**Results for crystals that contain germanium: bulk modulus, Debye temperature and shear modulus**

This entry gives the calculated bulk modulus, Debye temperature and shear modulus for 9 crystals that contain germanium, obtained with SevenNet-0 in SevenNet.

```
crystal         structure  bulk modulus (GPa)  elastic Debye temperature (K)  shear modulus (GPa)
SiGeSnO6               P1               28.81                            304                20.02
NiSiGe             P4/nmm              123.44                            256                20.72
TiPtGe       half-Heusler              140.80                            193                21.70
Ti2NiPtGe2          P-4m2              130.37                            230                24.84
La2SiGeO7              Cm              105.87                            362                34.67
GeCO4                  P2               75.80                            523                46.92
Ge3Sn3N8               Cc              120.52                            421                52.81
TiSi2GeN4O2            P1              104.65                            574                55.33
TiRuGe2O8            Imm2              199.32                            607                89.33
```

Crystals with a higher Debye temperature tend to have a higher shear modulus as well, though not in every case. Compared with TiPtGe, SiGeSnO6 has a higher Debye temperature (304 K against 193 K) and still a shear modulus that is lower (20.02 GPa against 21.70 GPa). The Debye temperature ranges from 193 K for TiPtGe to 607 K for TiRuGe2O8. A mean Debye temperature of 474 K holds for the 5 crystals that contain oxygen, against 275 K for the rest.